### Electron affinity, ionisation energy and mean nearest-neighbour distance of films with (11-20) faces that contain nitrogen

We calculated electron affinity, ionisation energy and mean nearest-neighbour distance for 12 films with (11-20) faces that contain nitrogen. All values come from PBEsol calculations carried out in GPAW.

| crystal | crystal structure | film | electron affinity (eV) | ionisation energy (eV) | mean nearest-neighbour distance (Å) |
|---|---|---|---|---|---|
| ScBN2(11-20) | P3m1 | 4.6 Å | 2.0 | 3.4 | 1.6299 |
| AlBN2(11-20) | P3m1 | 7.1 Å | 2.5 | 5.0 | 1.5929 |
| ZnSnN2(11-20) | P3m1 | 3.4 Å | 4.6 | 5.5 | 1.9264 |
| YNbSN2(11-20) | P-6m2 | 3.6 Å | 4.7 | 6.1 | 2.0860 |
| YAlN2(11-20) | R-3m | 4.8 Å | 2.9 | 3.3 | 2.0570 |
| LuCuIN(11-20) | P3m1 | 5.6 Å | 2.8 | 3.8 | 2.0994 |
| MgSnN2(11-20) | R3m | 3.4 Å | 4.2 | 5.4 | 1.9498 |
| CdGeN2(11-20) | P3m1 | 9.8 Å | 4.9 | 5.0 | 1.9177 |
| Al3AsN2(11-20) | P3m1 | 8.2 Å | 4.1 | 4.2 | 1.9661 |
| ZnGeN2(11-20) | R3m | 6.4 Å | 4.9 | 5.7 | 1.8493 |
| ZnSiN2(11-20) | R3m | 6.1 Å | 4.2 | 5.7 | 1.7528 |
| ScAlInN3(11-20) | P3m1 | 9.4 Å | 3.9 | 4.2 | 2.0565 |

The mean electron affinity is 4.6 eV for the 3 crystals that contain zinc and 3.6 eV for all other entries. There is a general tendency for a larger electron affinity to go with a higher ionisation energy. The comparison of CdGeN2(11-20) with ZnSiN2(11-20) runs against the tendency: the electron affinity of CdGeN2(11-20) is larger (4.9 eV against 4.2 eV), whereas its ionisation energy is lower (5.0 eV against 5.7 eV).